We calculated mean nearest-neighbour distance and ionisation energy for 11 films that contain scandium. The method was r2SCAN and the program was VASP. The results are collected in the table below.

```
crystal,crystal structure,film,mean nearest-neighbour distance (Å),ionisation energy (eV)
Sc2O3(0001),P-3m1,16.7 Å,2.11,7.219
MgScGaO4(11-20),R3m,6.6 Å,1.93,6.103
ScBN2(11-20),P3m1,6.1 Å,1.61,2.816
YScN2(010),C2/m,5.0 Å,2.22,2.824
ScAlN2(11-20),R3m,11.5 Å,1.92,4.223
Sc3AlN4(010),C2/m,6.2 Å,1.98,3.600
Sc2AlN3(001),I4/mmm,19.6 Å,2.07,3.144
ScCuTe2(11-20),P3m1,8.5 Å,2.62,5.080
LaScAl2O6(100),Imm2,8.0 Å,1.94,6.465
YSc2In3N6(100),C2/m,13.9 Å,2.28,4.409
ScTaN2(11-20),P6_3/mmc,6.1 Å,2.07,3.506
```

We find no clear trend connecting mean nearest-neighbour distance and ionisation energy for these crystals. Sc2O3(0001) and Sc2AlN3(001) have nearly the same mean nearest-neighbour distance, 2.11 Å and 2.07 Å. Their values of ionisation energy, however, differ clearly: 7.219 eV against 3.144 eV.